A table of density, volume per atom, bulk modulus and Young's modulus for crystals of space group Pmmm

Below are the density, volume per atom, bulk modulus and Young's modulus of 16 crystals of space group Pmmm. They come from SevenNet-0 calculations in SevenNet.

| crystal | density (g/cm³) | volume per atom (Å³) | bulk modulus (GPa) | Young's modulus (GPa) |
|---|---|---|---|---|
| Cs2CdPbBr3Cl3 | 4.21 | 36.7 | 24.81 | 23.4 |
| LiLaGeP2 | 4.69 | 19.9 | 58.09 | 39.9 |
| ScHfGa4 | 7.85 | 17.7 | 102.86 | 43.1 |
| Cu2AuPd6Sn3 | 11.17 | 16.3 | 132.36 | 61.6 |
| AlCuPd2 | 8.94 | 14.1 | 160.57 | 89.2 |
| Ti2Pb2P3F3 | 6.23 | 17.6 | 88.58 | 102.7 |
| TaNbW2 | 15.55 | 17.1 | 251.62 | 123.6 |
| Fe2Ni5Cu | 8.70 | 11.2 | 166.23 | 139.7 |
| Ni3Pd | 9.73 | 12.1 | 202.93 | 144.0 |
| Mn2Fe4CoNi | 7.99 | 11.7 | 163.64 | 144.7 |
| MnFe2Ni | 7.92 | 11.8 | 149.34 | 146.4 |
| HfVN2 | 10.16 | 10.5 | 286.81 | 161.2 |
| HfTa3O8 | 9.60 | 12.2 | 213.34 | 173.2 |
| ZrVN2 | 6.53 | 10.8 | 307.40 | 198.9 |
| CoNi2W | 12.39 | 12.1 | 265.59 | 212.2 |
| ZrGeO4 | 5.39 | 11.7 | 191.71 | 218.6 |

The highest bulk modulus in the table belongs to ZrVN2 (307.40 GPa). The lowest bulk modulus belongs to Cs2CdPbBr3Cl3 (24.81 GPa). Crystals with a higher bulk modulus tend to have a higher Young's modulus.

TaNbW2 and MnFe2Ni go against this trend. The bulk modulus of TaNbW2 is higher (251.62 GPa against 149.34 GPa). Yet its Young's modulus is lower: 123.6 GPa against 146.4 GPa. HfVN2 and ZrGeO4 form another counterexample. The bulk modulus of HfVN2 is higher (286.81 GPa against 191.71 GPa), while its Young's modulus is lower (161.2 GPa against 218.6 GPa).